The following table contains calculated minimum direct gap and mean nearest-neighbour distance for 10 crystals of three elements. The calculations were done with r2SCAN in VASP. The mean atomic mass follows from the formula alone and is not a result of the calculations.

```
crystal    structure  minimum direct gap (eV)  mean nearest-neighbour distance (Å)  mean atomic mass (u)
SiGeO4          P6_3                    5.200                                1.630                 27.45
MoPbO4        I4_1/a                    3.140                                1.918                 61.19
B3SbAs2         P3m1                    1.714                                2.095                 50.67
Au2PbO4       I4_1/a                    1.091                                2.103                 95.02
K2PtF6         P-3m1                    3.021                                2.139                 43.03
PbZrO3          Cmcm                    2.542                                2.192                 69.28
Mg2ZnS3        P-3m1                    2.711                                2.567                 35.03
IrSbSe         P2_13                    1.672                                2.582                130.98
Hg2Pb3Se5       C2/m                    0.477                                2.927                141.76
SrMgTe2         R-3m                    2.723                                3.103                 91.78
```

In this set, the minimum direct gap is largest for SiGeO4 and smallest for Hg2Pb3Se5. The minimum direct gap and the mean atomic mass mostly move in opposite directions in this table: a larger minimum direct gap usually goes with a lower mean atomic mass. For MoPbO4 and Mg2ZnS3, the trend is reversed: MoPbO4 has the larger minimum direct gap of the two (3.140 eV and 2.711 eV), but the mean atomic mass of MoPbO4 (61.19 u) is higher than that of Mg2ZnS3 (35.03 u). The minimum direct gap of Mg2ZnS3 (2.711 eV) is close to that of SrMgTe2 (2.723 eV), whereas the mean atomic mass is 35.03 u for Mg2ZnS3 and 91.78 u for SrMgTe2.